# Computed gap between filled and empty levels, outward shift of the neighbours and maximum shift of a host atom of point defects in crystals that contain selenium

The table below lists the gap between filled and empty levels, outward shift of the neighbours and maximum shift of a host atom of 12 point defects in crystals that contain selenium. All values were calculated with PBE+D3(BJ) in CP2K.

| crystal | crystal structure | defect | gap between filled and empty levels (eV) | mean outward shift of neighbours (Å) | max. shift of a host atom (Å) |
|---|---|---|---|---|---|
| BiSb3Te5Se | R3m | Te-on-Sb antisite (site 2 of 3), cell of 30 atoms | 0.0 | 0.026 | 0.14 |
| SnSeS | Imma | Sn-on-Se antisite, cell of 24 atoms | 0.0 | 0.017 | 0.49 |
| InAgSe2 | P-4m2 | Ag-on-In antisite, cell of 32 atoms | 0.0 | -0.037 | 0.07 |
| Sb4Te3Se3 | P2/m | Sb vacancy (site 1 of 2), cell of 29 atoms | 0.0 | -0.039 | 0.38 |
| As4Se3S3 | – | As-on-S antisite (site 2 of 3), sheet, cell of 30 atoms | 0.0 | -0.066 | 0.10 |
| Na2Li2TeSe | R3m | Te vacancy, cell of 23 atoms | 0.7 | -0.093 | 0.65 |
| GeSn2Se6 | C2/m | Ge-on-Sn antisite, cell of 27 atoms | 0.0 | -0.109 | 0.12 |
| Zn3Se2S | P6_3mc | Zn vacancy (next to 4 Se), cell of 35 atoms | 0.0 | -0.204 | 0.23 |
| Al4Se3S | P3m1 | Se vacancy (site 1 of 3), cell of 31 atoms | 0.7 | -0.225 | 0.24 |
| Sb4Se3S3 | Pm | Se vacancy (site 6 of 6), cell of 39 atoms | 0.4 | -0.257 | 0.26 |
| Sn3SeS5 | P3m1 | Sn vacancy (site 1 of 3), cell of 35 atoms | 0.5 | -0.288 | 1.17 |
| ZnCdSe2 | R3m | Se vacancy (next to 3 Cd and 1 Zn), +2% biaxial strain in the (0001) plane, cell of 27 atoms | 1.4 | -0.367 | 0.67 |

The outward shift of the neighbours ranged from -0.367 Å for the Se vacancy in ZnCdSe2 to 0.026 Å for the Te-on-Sb antisite in BiSb3Te5Se. Crystals with a larger outward shift of the neighbours tended to have a smaller gap between filled and empty levels. An exception to this was the Te vacancy in Na2Li2TeSe: its outward shift of the neighbours (-0.093 Å) was larger than that of the Se vacancy in Sb4Se3S3 (-0.257 Å), but its gap between filled and empty levels (0.7 eV) was larger than that of the Se vacancy in Sb4Se3S3 (0.4 eV). Splitting the table into the 3 crystals that contain tellurium and the rest gave a mean outward shift of the neighbours of -0.035 Å for the first group and -0.171 Å for the second.